Calculated maximum shift of a host atom, defect formation energy and outward shift of the neighbours for point defects in crystals that contain aluminium

Here are 20 point defects in crystals that contain aluminium with their maximum shift of a host atom, defect formation energy and outward shift of the neighbours. The values come from PBEsol calculations run in the unnamed plane-wave code.

| crystal | crystal structure | defect | max. shift of a host atom (Å) | defect formation energy (eV) | mean outward shift of neighbours (Å) |
|---|---|---|---|---|---|
| Sc2Al2InN5 | R3m | Al vacancy (site 1 of 2), cell of 39 atoms | 0.1 | 7.846 | 0.11 |
| Al4SnO8 | C2/m | O vacancy (next to 4 Al), cell of 38 atoms | 0.2 | 6.613 | -0.03 |
| Al3InN4 | P3m1 | In vacancy, cell of 31 atoms | 0.2 | 5.571 | 0.06 |
| ThAl2Au2 | P4/nmm | Th vacancy, cell of 29 atoms | 0.1 | 4.084 | 0.00 |
| Al5GaAs2P4 | P3m1 | Al-on-As antisite (next to 4 Al), cell of 36 atoms | 0.2 | 3.683 | 0.08 |
| ScAlN2 | P4/mmm | N vacancy (next to 2 Al and 4 Sc), cell of 31 atoms | 0.1 | 3.648 | 0.05 |
| Ti2AlN | Cmcm | Al vacancy, −0.5% biaxial strain in the (10-10) plane, cell of 31 atoms | 0.1 | 3.259 | -0.01 |
| AlGa3Sb4 | Cm | Sb vacancy (site 1 of 6), cell of 31 atoms | 1.0 | 2.700 | -0.33 |
| TiAl2 | Cmmm | Ti vacancy, cell of 35 atoms | 0.1 | 2.209 | -0.03 |
| Al4CoCu2Ir | Cmm2 | Co-on-Al antisite (site 2 of 3), cell of 32 atoms | 0.1 | 2.086 | -0.01 |
| AlP | NiAs type | Al vacancy, cell of 71 atoms | 0.2 | 1.840 | 0.04 |
| Sc3Al2InN6 | P3m1 | N vacancy (site 4 of 6), cell of 47 atoms | 0.1 | 1.791 | 0.02 |
| Y2AlGaNi8 | Cmmm | Al-on-Y antisite, cell of 36 atoms | 0.2 | 1.738 | -0.06 |
| Ca2Al3As3 | P4mm | Ca vacancy (next to 8 Al and 4 As), cell of 31 atoms | 0.3 | 1.537 | -0.16 |
| Al5Ni3 | C2/m | Ni vacancy (site 1 of 2), cell of 31 atoms | 0.1 | 1.070 | 0.01 |
| Al | fcc | Al vacancy, cell of 35 atoms | 0.1 | 0.713 | -0.06 |
| TaAlCu | Amm2 | Cu-on-Al antisite (next to 4 Al, 2 Cu and 6 Ta), cell of 36 atoms | 0.1 | 0.576 | -0.02 |
| AlGa3In3Sb7 | R3m | In-on-Ga antisite (site 2 of 3), cell of 42 atoms | 0.2 | 0.047 | 0.13 |
| Ti2Al2NiCu2Ir | P-4m2 | Ni-on-Cu antisite (site 2 of 2), cell of 32 atoms | 0.0 | -0.493 | -0.01 |
| Sc3AlN4 | C2/m | Sc-on-Al antisite, cell of 32 atoms | 0.1 | -1.820 | 0.06 |

Maximum shift of a host atom and outward shift of the neighbours show no clear connection in this set of crystals. For the 4 crystals that contain indium, the outward shift of the neighbours averages 0.08 Å. The others average -0.03 Å. The defects are neutral, and their energies refer to atoms exchanged with the pure elements.